For 8 crystals of space group P3m1 that contain nitrogen, the formation energy and lattice parameter a were calculated with PBE in ABINIT 10.8.3 and are given in the table. The mean atomic mass is given by the composition and needs no calculation.

| crystal | mean atomic mass (u) | formation energy (eV/atom) | a (Å) |
|---|---|---|---|
| Zr2NbCN2 | 53 | -1.319 | 3.24 |
| Ga3P2N | 48 | -0.224 | 3.69 |
| ScInN2 | 47 | -0.778 | 3.56 |
| ScGaN2 | 36 | -1.008 | 3.39 |
| GaAlN2 | 31 | -0.926 | 3.17 |
| ScAlN2 | 25 | -1.449 | 3.34 |
| ScBN2 | 21 | -0.694 | 3.08 |
| MgSiN2 | 20 | -0.820 | 3.11 |

Crystals with a higher mean atomic mass tend to have a larger lattice parameter a. The tendency does not hold for Zr2NbCN2 and ScInN2. Although Zr2NbCN2 has a higher mean atomic mass, 53 u against 47 u, its lattice parameter a of 3.24 Å is smaller than the 3.56 Å of ScInN2. The series ScBN2 3.08 Å, ScAlN2 3.34 Å, ScGaN2 3.39 Å, ScInN2 3.56 Å shows a lattice parameter a that rises with every step down the group.